The surface energy, mean nearest-neighbour distance, electron affinity and ionisation energy given here for 18 films that contain gallium are results of r2SCAN+D3(BJ)-ATM calculations run in the unnamed plane-wave code.

| crystal | crystal structure | film | surface energy (J/m²) | mean nearest-neighbour distance (Å) | electron affinity (eV) | ionisation energy (eV) |
|---|---|---|---|---|---|---|
| Al2GaInN4(100) | I-4 | 4.6 Å | 2.648 | 1.80 | 3.4 | 4.580 |
| AlGa4InN6(010) | Cm | 14.7 Å | 2.014 | 1.91 | 4.1 | 6.210 |
| Ga2O3(010) | Pbcn | 5.0 Å | 1.785 | 1.87 | 5.0 | 6.774 |
| AlGaCu2O4(11-20) | P-3m1 | 4.4 Å | 1.575 | 1.81 | 3.5 | 4.643 |
| NbGaO4(001) | P2/c | 4.9 Å | 1.380 | 1.85 | 4.3 | 7.332 |
| AlGaInP3(11-20) | P3m1 | 5.9 Å | 0.999 | 2.36 | 4.8 | 5.685 |
| GaCuO2(10-10) | P6_3/mmc | 5.2 Å | 0.988 | 1.86 | 4.0 | 5.009 |
| AlGa3As2P2(010) | Cm | 7.9 Å | 0.950 | 2.35 | 4.1 | 5.500 |
| GaInF6(11-20) | R-3 | 12.9 Å | 0.928 | 1.89 | 6.0 | 10.088 |
| AlGa2As3(100) | Imm2 | 8.0 Å | 0.874 | 2.43 | 4.0 | 5.355 |
| Ga2InAs3(100) | Imm2 | 6.1 Å | 0.794 | 2.47 | 4.6 | 5.186 |
| Ga2SbP(11-20) | R3m | 6.2 Å | 0.732 | 2.42 | 4.8 | 5.117 |
| AlGaIn4As6(010) | Cm | 18.9 Å | 0.717 | 2.51 | 4.1 | 5.069 |
| Ga2BSbAs2(11-20) | P3m1 | 3.9 Å | 0.703 | 2.23 | 3.8 | 5.333 |
| Ga2SbAs(11-20) | P3m1 | 6.3 Å | 0.630 | 2.48 | 4.5 | 5.238 |
| GaInSb2(100) | Pmn2_1 | 8.9 Å | 0.562 | 2.69 | 3.9 | 4.766 |
| GaCuS2(100) | Pmn2_1 | 3.8 Å | 0.461 | 2.19 | 3.9 | 5.351 |
| SrAlGaSe4(100) | P4/nbm | 11.5 Å | 0.358 | 2.51 | 3.7 | 6.285 |

The surface energy tends to fall as the mean nearest-neighbour distance rises across the table. Ga2InAs3(100) and GaCuS2(100) are one exception to this tendency: Ga2InAs3(100) has the larger mean nearest-neighbour distance (2.47 Å against 2.19 Å), yet its surface energy is higher (0.794 J/m² against 0.461 J/m²). Although AlGa4InN6(010) and GaInF6(11-20) are close in mean nearest-neighbour distance (1.91 Å against 1.89 Å), their surface energies are 2.014 J/m² and 0.928 J/m².